Band gap and net spin moment per atom computed for crystals that contain sulfur

What follows are calculated band gap and net spin moment per atom for 14 crystals that contain sulfur. I did the calculations in CP2K at the LDA level. All structures had been relaxed with PBE first, and I used them as they were. Keep in mind that the mean atomic mass is not a computed result. It is fixed by the composition.

| crystal | structure | band gap (eV) | net moment per atom (μB) | mean atomic mass (u) |
|---|---|---|---|---|
| Mn5CdS6 | C2/m | 0.00 | 1.929 | 48 |
| MnZnS2 | P3m1 | 0.32 | 1.250 | 46 |
| CrAgS2 | R3m | 0.53 | 0.750 | 56 |
| CrS2 | I-42d | 0.00 | 0.666 | 39 |
| La4MnS6O | P6_3mc | 1.26 | 0.417 | 68 |
| MnS2 | Pa-3 | 0.00 | 0.335 | 40 |
| NiH2SO5 | C2/c | 0.83 | 0.222 | 19 |
| La4NiS6O | P6_3mc | 0.53 | 0.167 | 69 |
| MnCdS2 | C2/m | 0.58 | 0.000 | 58 |
| ZnNiSeS | Cm | 0.00 | 0.000 | 59 |
| ZnCrSeS | Cm | 0.00 | 0.000 | 57 |
| MgMnS2 | C2/m | 0.95 | 0.000 | 36 |
| MnS | NiAs type | 0.00 | 0.000 | 43 |
| MnZnSeS | Cm | 1.36 | 0.000 | 58 |

Mean atomic mass and net spin moment per atom don't seem to be connected here in any obvious way.